Table of minimum optical phonon frequency, formation energy, maximum zone-centre phonon frequency without LO shift and mean nearest-neighbour distance for 10 crystals that contain sodium. The calculations were done in SevenNet with SevenNet-l3i5.

| crystal | min. optical phonon at Γ (cm⁻¹) | formation energy (eV/atom) | max. phonon at Γ, no LO shift (cm⁻¹) | mean nearest-neighbour distance (Å) |
|---|---|---|---|---|
| NaLaTa2O7 (P4/mmm) | −118.01 | −2.86 | 876.4 | 2.121 |
| Na3Ta2NbO9 (P-3m1) | −107.52 | −2.55 | 903.8 | 2.157 |
| Na2PbO2 (C2/c) | −97.92 | −1.19 | 489.7 | 2.211 |
| NaAlSiO4 (P6_3) | −60.13 | −2.72 | 1102.6 | 1.763 |
| K2Na2I2O (I4/mmm) | 11.92 | −1.33 | 373.6 | 2.616 |
| Na2HIO (Pnma) | 23.50 | −1.34 | 3688.5 | 1.937 |
| Na3AsS4 (P-43m) | 41.58 | −0.74 | 385.2 | 2.438 |
| Na2InPb (F-43m) | 54.04 | −0.16 | 132.0 | 3.322 |
| KNaZrN2 (P-4m2) | 73.43 | −0.42 | 519.1 | 2.363 |
| NaBi (P4/mmm) | 76.40 | −0.31 | 122.0 | 3.426 |

Of all crystals in the table, Na2InPb has the highest formation energy (−0.16 eV/atom) and NaLaTa2O7 the lowest formation energy (−2.86 eV/atom). In most cases the crystal with the higher formation energy also has the higher minimum optical phonon frequency. Na2PbO2 and Na2HIO don't fit this. The formation energy of Na2PbO2 is higher (−1.19 eV/atom vs. −1.34 eV/atom), but its minimum optical phonon frequency of −97.92 cm⁻¹ is lower than the 23.50 cm⁻¹ of Na2HIO. Splitting the table: the 6 crystals that contain oxygen average −2.00 eV/atom in formation energy, the rest −0.41 eV/atom. If a frequency in this table is negative, read it as imaginary. An imaginary frequency means the structure, in this form, is not stable.